### Calculated maximum shift of a host atom and outward shift of the neighbours for point defects in crystals that contain gallium

What follows is a table of 9 point defects in crystals that contain gallium, each given with its maximum shift of a host atom and outward shift of the neighbours. None of these figures was measured: they come from calculations with PBEsol, carried out in VASP 6.6.1.

| crystal | crystal structure | defect | max. shift of a host atom (Å) | mean outward shift of neighbours (Å) |
|---|---|---|---|---|
| Ga5BP6 | P3m1 | Ga-on-P antisite (site 3 of 6), cell of 36 atoms | 0.096 | 0.048 |
| GaIn2As3 | P3m1 | As-on-Ga antisite, cell of 24 atoms | 0.113 | 0.067 |
| GaIn3P4 | R3m | In-on-P antisite (site 2 of 4), cell of 32 atoms | 0.195 | 0.170 |
| Ga6AsP5 | P3m1 | As-on-P antisite (site 2 of 5), cell of 36 atoms | 0.064 | 0.064 |
| Al2Ga2As3P | Pm | Al vacancy (next to 4 As), cell of 31 atoms | 0.241 | -0.230 |
| ScAl3Ga4N8 | Pm | N vacancy (site 1 of 8), cell of 31 atoms | 0.130 | -0.108 |
| Ga6As5P | P3m1 | As vacancy (site 1 of 5), cell of 35 atoms | 0.468 | -0.320 |
| GaAl3As4 | R3m | As vacancy (site 2 of 4), −2% biaxial strain in the (0001) plane, cell of 31 atoms | 0.419 | -0.248 |
| Ga2InBi2Sb | P3m1 | Bi vacancy (next to 3 Ga and 1 In), cell of 23 atoms | 1.266 | -0.336 |

The maximum shift of a host atom ranges from 0.064 Å for the As-on-P antisite in Ga6AsP5 to 1.266 Å for the Bi vacancy in Ga2InBi2Sb. A larger maximum shift of a host atom usually goes along with a smaller outward shift of the neighbours, although the pattern is not strict. The tendency does not hold everywhere. For the In-on-P antisite in GaIn3P4, the maximum shift of a host atom is 0.195 Å, above the 0.096 Å of the Ga-on-P antisite in Ga5BP6, but the outward shift of the neighbours of the In-on-P antisite in GaIn3P4, 0.170 Å, is larger than that of the Ga-on-P antisite in Ga5BP6, 0.048 Å.